Calculated band gap, effective electron mass and formation energy of crystals of space group Amm2 that contain oxygen

We list 18 crystals of space group Amm2 that contain oxygen in the table below. Each row shows the band gap, effective electron mass and formation energy of one crystal. These values were computed with PBEsol in VASP. Whether each of these crystals can be made is not shown by these calculations. Some have so far existed only on paper.

| crystal | band gap (eV) | electron mass (mₑ) | formation energy (eV/atom) |
|---|---|---|---|
| CaZnCd2O4 | 0.521 | 0.14 | -1.5670 |
| VPb2BiO6 | 1.249 | 0.75 | -1.6447 |
| KSn2BiO6 | 1.257 | 0.32 | -1.6274 |
| RbKAu2O4 | 1.441 | 1.52 | -0.8642 |
| Sc3BiS2O4 | 1.582 | 0.99 | -2.4746 |
| Li12Ga4SO11 | 1.759 | 0.50 | -1.7638 |
| SnPbBiSbCl2O4 | 1.761 | 0.38 | -1.3568 |
| K2TaVO6 | 1.928 | 0.75 | -2.5403 |
| Cd2SeSO8 | 2.188 | 0.40 | -1.1889 |
| K3TaNbSbO9 | 2.306 | 0.46 | -2.3598 |
| CaTi2PbO6 | 2.324 | 0.76 | -2.8192 |
| Hf3GeO8 | 2.489 | 0.60 | -3.0652 |
| Hf2TlSbO6 | 2.591 | 0.36 | -2.5753 |
| Rb2KTa3B2O12 | 2.643 | 0.54 | -2.7094 |
| Ba3SrSn2O8 | 2.790 | 0.38 | -2.4896 |
| Zr2HfSnO8 | 2.867 | 0.53 | -3.0833 |
| Hf3SnO8 | 2.973 | 0.52 | -3.1343 |
| Li8SiSnO8 | 3.334 | 0.65 | -2.1736 |

No crystal in the table has a band gap above that of Li8SiSnO8, which is 3.334 eV. None has a band gap below that of CaZnCd2O4, which is 0.521 eV. As a rule, a higher formation energy goes with a smaller band gap in this table. Li8SiSnO8 and CaTi2PbO6 form an exception. Li8SiSnO8 has the higher formation energy of the two, with -2.1736 eV/atom against -2.8192 eV/atom. Its band gap, however, is larger, with 3.334 eV against 2.324 eV. The mean band gap is 1.462 eV for the 4 crystals that contain bismuth. It is 2.297 eV for all other crystals. The formation energy is almost equal for Sc3BiS2O4 (-2.4746 eV/atom) and Ba3SrSn2O8 (-2.4896 eV/atom). The band gap is not. It is 1.582 eV for Sc3BiS2O4 and 2.790 eV for Ba3SrSn2O8.